This table covers minimum direct gap, lattice parameter a and density for 9 crystals of space group P-43m. The numbers come from calculations. They were run in SIESTA with optB88-vdW. The mean atomic mass is known from the formula alone. The calculations do not produce it.

```
crystal,mean atomic mass (u),minimum direct gap (eV),a (Å),density (g/cm³)
Mg3HgTe4,98.0,1.312,6.54,4.654
Mg3CdTe4,87.0,1.860,6.53,4.143
Al3InSb4,85.4,0.789,6.34,4.447
Al4Sb3P,63.0,1.058,6.07,3.748
Ag3AuCl4,82.8,0.855,6.04,4.997
LiAg3Cl4,59.0,2.091,5.90,3.814
CuAg3Cl4,66.1,0.717,5.88,4.312
Al3InAs4,61.9,1.212,5.86,4.095
Al3InP4,40.0,1.805,5.64,2.952
```

The density and the mean atomic mass tend to rise together. A higher density usually comes with a higher mean atomic mass. Some crystals may not follow. Not every pair fits. Ag3AuCl4 has the higher density, 4.997 g/cm³ compared with 4.143 g/cm³ for Mg3CdTe4. Its mean atomic mass, 82.8 u, is lower than the 87.0 u of Mg3CdTe4.

Mg3CdTe4 has the heavier atoms. Yet it is the less dense of the two. The reason is volume. Each atom of Mg3CdTe4 takes up 34.9 Å³, against 27.5 Å³ for Ag3AuCl4. Density is mean atomic mass over volume per atom. The extra volume more than makes up for the extra mass. Split the table into two groups. The 4 crystals that contain aluminium have a mean density of 3.811 g/cm³. The rest average 4.384 g/cm³. The top value of the density belongs to Ag3AuCl4: 4.997 g/cm³. The bottom value belongs to Al3InP4: 2.952 g/cm³.